Below you will find density and volume per atom of 7 crystals that contain bromine. The numbers come from PBE calculations run in VASP. The mean atomic mass column is worked out from the formula and is not an output of the calculations.

| crystal | structure | density (g/cm³) | mean atomic mass (u) | volume per atom (Å³) |
|---|---|---|---|---|
| GeBr | rock salt | 4.570 | 76 | 27.71 |
| Zr2Br3Cl | P-6m2 | 4.546 | 76 | 27.86 |
| Cd3Br2 | R-3m | 5.281 | 99 | 31.26 |
| AgBr3 | I4/mmm | 4.263 | 87 | 33.85 |
| Si3Br | Fd-3m | 1.955 | 41 | 34.85 |
| ZnBr3 | P4/mmm | 2.710 | 76 | 46.73 |
| TaBr5 | F-43m | 3.113 | 97 | 51.60 |

In most cases a higher density goes along with a smaller volume per atom. Compare TaBr5 with Si3Br: TaBr5 has the higher density, 3.113 g/cm³ against 1.955 g/cm³, and still its volume per atom is larger, 51.60 Å³ against 34.85 Å³. For TaBr5, the heavier atoms (97 u on average, versus 41 u for Si3Br) are what make it denser, even though each atom takes up more space than in Si3Br. For density, the range runs from 1.955 g/cm³ for Si3Br up to 5.281 g/cm³ for Cd3Br2.